Below are maximum zone-centre phonon frequency without LO shift and mean nearest-neighbour distance of 7 crystals of space group I4_1/amd. None of the values is measured. They were computed in VASP 6.6.1 with r2SCAN. Mean atomic mass is derived from the formula. It is not an output of the calculations.

| crystal | mean atomic mass (u) | max. phonon at Γ, no LO shift (cm⁻¹) | mean nearest-neighbour distance (Å) |
|---|---|---|---|
| In | 114.8 | 113 | 3.076 |
| YInN2 | 57.9 | 506 | 2.313 |
| YScN2 | 40.5 | 495 | 2.290 |
| Ti2N | 36.6 | 630 | 2.052 |
| YGaN2 | 46.7 | 647 | 2.050 |
| YAlN2 | 36.0 | 659 | 2.038 |
| YPO4 | 30.6 | 1040 | 1.667 |

The trend is negative. A larger mean nearest-neighbour distance usually comes with a lower maximum zone-centre phonon frequency without LO shift. The trend fails for YInN2 and YScN2. By mean nearest-neighbour distance, YInN2 is ahead: 2.313 Å against 2.290 Å. By maximum zone-centre phonon frequency without LO shift, the result is higher for YInN2: 506 cm⁻¹ against 495 cm⁻¹. No crystal here exceeds YPO4 in maximum zone-centre phonon frequency without LO shift, at 1040 cm⁻¹. None falls below In, at 113 cm⁻¹.